Calculated minimum direct gaps of crystals that contain sulfur

The table below holds 11 crystals that contain sulfur. Its columns give the minimum direct gaps. The values come from calculations with PBE+D3 in CP2K 2026.2. The atomic positions and cells had already been relaxed with PBEsol. Unlike the other columns, the mean atomic mass is not computed. It is taken from the formula.

| crystal | structure | minimum direct gap (eV) | mean atomic mass (u) |
|---|---|---|---|
| KHS | P2_1/m | 3.4 | 24 |
| Na2Li2SO | R3m | 2.3 | 18 |
| MgZn4S5 | R3m | 2.2 | 45 |
| Mg2ZnS3 | P-3m1 | 2.2 | 35 |
| Ag2S | Pn-3m | 1.6 | 83 |
| Zn2SeS | R3m | 1.5 | 60 |
| RbLiS2 | P3m1 | 1.4 | 39 |
| AlGaS3 | Cm | 1.3 | 39 |
| SnS2 | Fd-3m | 1.3 | 61 |
| Cd4HgS5 | P6_3mc | 0.7 | 81 |
| ZnHgSeS | R3m | 0.3 | 94 |

Of all crystals in the table, KHS has the largest minimum direct gap, at 3.4 eV. The smallest minimum direct gap belongs to ZnHgSeS, at 0.3 eV. The mean atomic mass and the minimum direct gap tend to move in opposite directions. A higher mean atomic mass mostly comes with a smaller minimum direct gap. An exception appears with Ag2S and AlGaS3. Of the two, Ag2S has the higher mean atomic mass: 83 u versus 39 u. Its minimum direct gap, however, is larger: 1.6 eV versus 1.3 eV.